**Calculated ionisation energy, band gap and electron affinity of single layers**

The following table gives the calculated ionisation energy, band gap and electron affinity for each of 6 single layers. All values were obtained with PBEsol+D3(BJ) in GPAW 26.7.0. The geometries were not optimized anew: they had been relaxed beforehand with r2SCAN.

```
crystal  ionisation energy (eV)  band gap (eV)  electron affinity (eV)
Bi2S3                     6.292          1.030                   5.262
Al3Se2S                   5.872          1.871                   4.001
Bi2Se3                    5.792          0.819                   4.973
Sb2S2O                    5.396          1.902                   3.494
Bi2S2O                    5.348          1.931                   3.417
Bi2Te3                    5.287          0.930                   4.356
```

On the whole, crystals with a larger band gap have a smaller electron affinity. One exception is Bi2S3. Its band gap of 1.030 eV exceeds the 0.819 eV of Bi2Se3, while its electron affinity, at 5.262 eV, is larger than that of Bi2Se3, at 4.973 eV.